Calculated density, formation energy and volume per atom of crystals of three elements

Table entries give the density, formation energy and volume per atom for 7 crystals of three elements. These values come from SevenNet-0 calculations carried out in SevenNet 0.13.0. The mean atomic mass is not a calculated result. It follows directly from the chemical formula.

```
crystal  structure  mean atomic mass (u)  density (g/cm³)  formation energy (eV/atom)  volume per atom (Å³)
TiCoGe        P31m                 59.81              7.2                      -0.652                 13.79
HfTiO4      P2_1/c                 48.39              6.9                      -3.298                 11.69
ZrHfSe4         Pc                 97.60              6.9                      -1.214                 23.62
LaAgO2    I4_1/amd                 69.69              6.9                      -2.130                 16.87
ZrTi3O8      I-42m                 30.23              4.7                      -3.066                 10.57
BeSnP2       I-42d                 47.42              3.9                      -0.257                 20.05
BPO4        P3_121                 17.63              2.9                      -2.311                  9.96
```

In general, the volume per atom rises with the mean atomic mass, though not in every case. TiCoGe and BeSnP2 run against this tendency. TiCoGe has the higher mean atomic mass (59.81 u against 47.42 u), yet its volume per atom is smaller (13.79 Å³ against 20.05 Å³). The volume per atom ranges from 9.96 Å³ for BPO4 to 23.62 Å³ for ZrHfSe4. The mean volume per atom is 12.27 Å³ for the 4 crystals that contain oxygen. It is 19.15 Å³ for all other crystals in the table.